Values for formation energy, volume per atom and density of 11 crystals of space group R32 come from SevenNet-l3i5 calculations run in SevenNet 0.13.0. The mean atomic mass is not a computed result, it follows from the formula.

```
crystal      mean atomic mass (u)  formation energy (eV/atom)  volume per atom (Å³)  density (g/cm³)
LaYAl2Se6                   75.56                     -1.2329                23.888              5.3
LaYAl2S6                    47.41                     -1.4774                20.331              3.9
Sr2Au3Sb3O8                 78.71                     -1.0320                15.875              8.2
SrAl2B2O7                   22.93                     -2.8614                14.325              2.7
BaSc2SnO6                   44.19                     -2.6414                13.995              5.2
RhRu5                      101.38                     -0.0020                13.948             12.1
HfCdO3                      67.78                     -2.5067                13.533              8.3
LaSc3B4O12                  25.45                     -3.0584                11.400              3.7
LaYAl2O6                    37.78                     -3.2868                10.819              5.8
YAl2InO6                    35.37                     -2.7281                10.352              5.7
CaHfAl2O6                   36.85                     -3.0622                 9.951              6.1
```

Where the formation energy is higher, the mean atomic mass is mostly higher as well. Compare SrAl2B2O7 and LaYAl2O6: the formation energy of SrAl2B2O7 is higher (-2.8614 eV/atom against -3.2868 eV/atom), while its mean atomic mass is lower (22.93 u against 37.78 u). Split the table: the 8 crystals that contain oxygen average -2.6471 eV/atom in formation energy, the others -0.9041 eV/atom. RhRu5 tops the table in formation energy with -0.0020 eV/atom, while LaYAl2O6 sits at the bottom with -3.2868 eV/atom.